Density and lattice parameter a of crystals of space group P-62m

For 6 crystals of space group P-62m, we compute the density and lattice parameter a with HSE06, using the unnamed plane-wave code, and collect the results in the table below. The formula of each crystal fixes its mean atomic mass, so this column is not a result of the calculations.

```
crystal	density (g/cm³)	mean atomic mass (u)	a (Å)
TiO	5.3	31.9	4.9456
TaNb5N6	9.7	60.8	5.1096
InCu5	8.9	72.1	4.6402
Ta5NbN6	14.3	90.1	5.0969
InPd5	11.4	107.8	4.8567
InAg5	9.9	109.0	5.1104
```

The density ranges from 5.3 g/cm³ for TiO up to 14.3 g/cm³ for Ta5NbN6. Most crystals follow one pattern here: the higher the mean atomic mass, the higher the density. InAg5 does not follow this trend. Its mean atomic mass is higher than that of Ta5NbN6 (109.0 u against 90.1 u), but its density is lower (9.9 g/cm³ against 14.3 g/cm³). Why is InAg5 less dense than Ta5NbN6 when its atoms are heavier? Each atom in InAg5 takes up 18.3 Å³, while in Ta5NbN6 it takes up 10.5 Å³. With density given by mean atomic mass over volume per atom, the larger volume wins.